This section reports calculated band gap and ionisation energy for 11 films that contain oxygen. All values come from HSEsol calculations carried out in the unnamed plane-wave code. The geometries used here are not relaxed with the same method as the properties. They come from an earlier relaxation with r2SCAN.

```
crystal            crystal structure    film  band gap (eV)  ionisation energy (eV)
MgTiO3(0001)                     R-3   9.2 Å           5.33                   6.835
ThSiO4(110)                 I4_1/amd   5.0 Å           5.31                   7.900
TiZnO3(0001)                     R-3   4.6 Å           4.53                   6.974
LiNbO3(001)                     C2/c   4.9 Å           4.49                   7.371
NaIO4(001)                    I4_1/a   5.7 Å           4.36                   9.554
TaVO5(010)                    P2_1/m   7.5 Å           3.15                   7.770
Mg3Zn2CdO6(10-10)               P31m  14.9 Å           3.13                   6.863
MgZnO2(010)                     C2/m   7.5 Å           2.37                   5.643
CdO(001)                    P4_2/mnm   7.2 Å           1.76                   6.596
Cs2O(11-20)                     R-3m  10.3 Å           1.69                   2.776
MgZn4O5(100)                    C2/m   8.7 Å           0.83                   5.517
```

The largest band gap in the table belongs to MgTiO3(0001) (5.33 eV). The smallest band gap belongs to MgZn4O5(100) (0.83 eV). The ionisation energy and the band gap broadly rise together: entries whose ionisation energy is higher mostly have a band gap that is larger too. One departure from the trend involves NaIO4(001) and MgTiO3(0001). The ionisation energy is 9.554 eV for NaIO4(001) and 6.835 eV for MgTiO3(0001), whereas the band gap is 4.36 eV and 5.33 eV respectively, so the band gap of NaIO4(001) is smaller despite its higher ionisation energy. TaVO5(010) and TiZnO3(0001) also run against the tendency, in that the higher ionisation energy belongs to TaVO5(010) (7.770 eV, against 6.974 eV for TiZnO3(0001)), while the band gap of TaVO5(010), 3.15 eV, is smaller than the 4.53 eV found for TiZnO3(0001). The band gaps of ThSiO4(110) and TaVO5(010), at 5.31 eV and 3.15 eV, are well apart, even though their ionisation energies are nearly equal at 7.900 eV and 7.770 eV.